Young's modulus and elastic constant C11 for a set of crystals of space group R-3m

So far, 11 crystals of space group R-3m have been calculated with PET-OMat-S+D3(BJ) in UPET 0.3.1, and their Young's modulus and elastic constant C11 are listed in the table.

```
crystal      Young's modulus (GPa)  C11 (GPa)
Cs4ZrHfBr12                  15.40       22.6
MgGa2Se4                     31.81       83.5
Ba2PI                        36.98       49.4
MgCl2                        39.05       72.2
InP                          75.90       98.3
GaP                         118.78      142.6
Hf3Si3N8                    213.94      342.7
Mg3ZnO4                     257.02      321.4
Y2Sc3N5                     332.25      362.8
HfGe5N8                     350.69      437.7
Si3Ge3N8                    494.23      585.7
```

Looking across the table, elastic constant C11 and Young's modulus tend to rise together, although the trend is not strict. The trend does not hold for MgGa2Se4 and Ba2PI. Although MgGa2Se4 has the higher elastic constant C11 (83.5 GPa against 49.4 GPa), its Young's modulus is lower: 31.81 GPa against 36.98 GPa. Of the crystals listed, 4 contain nitrogen. Their mean Young's modulus is 347.78 GPa, while the remaining ones average 82.13 GPa.